## The Fermi velocity and basal-plane phonon-limited resistivity at 300 K of crystals of space group R-3m

The Fermi velocity and basal-plane phonon-limited resistivity at 300 K of 15 crystals of space group R-3m are listed below. They were computed with the unnamed plane-wave code, using PBEsol.

```
crystal  mean Fermi velocity (×10⁵ m/s)  basal-plane phonon-limited resistivity at 300 K (μΩ cm)
AlPt                              9.819                                                      6.7
ZrHfN2                            8.846                                                     12.1
Ti2AlN                            3.276                                                     21.6
ZrTiGe2                           4.008                                                     48.3
Cu                               10.069                                                      1.9
Li                                7.718                                                     10.3
HfTiN2                            6.660                                                     16.3
RhRu                              6.273                                                      5.9
HfTaC2                            7.494                                                     15.1
ZrHfC2                            5.761                                                     15.4
ZrTaC2                            7.274                                                     16.1
TiAlC2                            4.668                                                     12.2
TiTaC2                            6.818                                                     14.2
Lu                                2.774                                                     51.2
Sc2PSe                            5.749                                                     14.3
```

In most cases, a higher Fermi velocity goes with a lower basal-plane phonon-limited resistivity at 300 K. ZrTaC2 and TiAlC2 go against this tendency. The Fermi velocity of ZrTaC2 is higher, 7.274 ×10⁵ m/s against 4.668 ×10⁵ m/s. Yet its basal-plane phonon-limited resistivity at 300 K is higher, 16.1 μΩ cm against 12.2 μΩ cm. The same holds for HfTaC2 and RhRu. The Fermi velocity of HfTaC2 is 7.494 ×10⁵ m/s, and that of RhRu is 6.273 ×10⁵ m/s. So HfTaC2 has the higher Fermi velocity. But the basal-plane phonon-limited resistivity at 300 K of HfTaC2 is higher, with 15.1 μΩ cm against 5.9 μΩ cm. Along TiTaC2 14.2 μΩ cm, ZrTaC2 16.1 μΩ cm, HfTaC2 15.1 μΩ cm, one element is replaced by the next one down its group. The basal-plane phonon-limited resistivity at 300 K follows no steady direction. The basal-plane phonon-limited resistivity at 300 K ranges from 1.9 μΩ cm for Cu to 51.2 μΩ cm for Lu.